## Calculated refractive index, effective electron mass and formation energy of crystals of space group I-4

This page gathers refractive index, effective electron mass and formation energy for 12 crystals of space group I-4. None of these numbers are measured. They come from r2SCAN calculations run in the unnamed plane-wave code.

| crystal | long-wavelength refractive index | electron mass (mₑ) | formation energy (eV/atom) |
|---|---|---|---|
| Ga2CdSe4 | 2.56 | 0.2 | -0.75 |
| GaAuSiSe4 | 2.81 | 0.2 | -0.44 |
| GaAg2BS4 | 2.58 | 0.2 | -0.50 |
| GaAgSiSe4 | 2.56 | 0.2 | -0.53 |
| MgZnGaAgS4 | 2.29 | 0.2 | -0.99 |
| GaCuSiSe4 | 2.73 | 0.2 | -0.55 |
| Cd2SiGeN4 | 2.38 | 0.2 | -0.41 |
| AlAg2BS4 | 2.46 | 0.3 | -0.64 |
| Mg2SiGeN4 | 2.10 | 0.4 | -1.02 |
| NaGaSnS4 | 2.13 | 0.4 | -0.86 |
| LiGaSnS4 | 2.22 | 0.4 | -0.88 |
| AlGaS5 | 2.72 | 0.7 | -0.59 |

The highest refractive index in the table belongs to GaAuSiSe4 (2.81). The lowest refractive index belongs to Mg2SiGeN4 (2.10). Crystals with a higher refractive index tend to have a higher formation energy as well, though not in every case. The tendency does not hold for AlGaS5 and Cd2SiGeN4. The refractive index of AlGaS5 is 2.72 and that of Cd2SiGeN4 is 2.38, but the formation energy of AlGaS5 (-0.59 eV/atom) is lower than that of Cd2SiGeN4 (-0.41 eV/atom). Compare Ga2CdSe4 and GaAg2BS4. Their refractive index is close (2.56 versus 2.58), while their formation energy is not (-0.75 eV/atom versus -0.50 eV/atom). Taking only the 4 crystals that contain selenium, the mean refractive index comes to 2.67. The rest of the table gives 2.36.

A calculated crystal is not always one that can be made. Some of the crystals here exist only on paper, and calculations like these cannot settle the question.